A table of electron affinity, band gap and ionisation energy for films that contain oxygen

For 12 films that contain oxygen, the table gives the electron affinity, band gap and ionisation energy. These are calculated values, obtained with LDA in CP2K 2026.2. The crystal structures were relaxed beforehand with PBE.

```
crystal,crystal structure,film,electron affinity (eV),band gap (eV),ionisation energy (eV)
TiGeO4(100),Cmmm,9.7 Å,6.962,0.8,7.8
Mg2ZnO3(001),Immm,18.2 Å,3.294,1.3,4.6
TiSiO4(010),Cmmm,6.4 Å,6.939,1.3,8.2
ScInCdO4(11-20),R3m,8.7 Å,4.552,1.3,5.8
TiO2(001),I4_1/amd,9.7 Å,5.179,1.3,6.5
GeSnO4(100),P-42_1m,7.0 Å,6.875,1.4,8.3
SiO2(010),Cc,13.2 Å,5.211,1.6,6.8
KIO4(001),I4_1/a,13.0 Å,5.327,2.6,7.9
Al2O3(100),Pbcn,3.5 Å,3.464,2.9,6.4
KLaTi2O6(100),I-42m,5.5 Å,2.311,2.9,5.2
Mg5ZnO6(100),C2/m,19.2 Å,2.296,3.0,5.3
YAlO3(11-20),R-3c,5.3 Å,2.773,3.8,6.6
```

The electron affinity and the band gap tend to move in opposite directions, so a larger electron affinity usually comes with a smaller band gap. Compare KIO4(001) and Mg2ZnO3(001). The electron affinity is larger for KIO4(001) (5.327 eV against 3.294 eV), but the band gap of KIO4(001) is larger (2.6 eV against 1.3 eV), contrary to the trend. The band gap spans from 0.8 eV for TiGeO4(100) to 3.8 eV for YAlO3(11-20).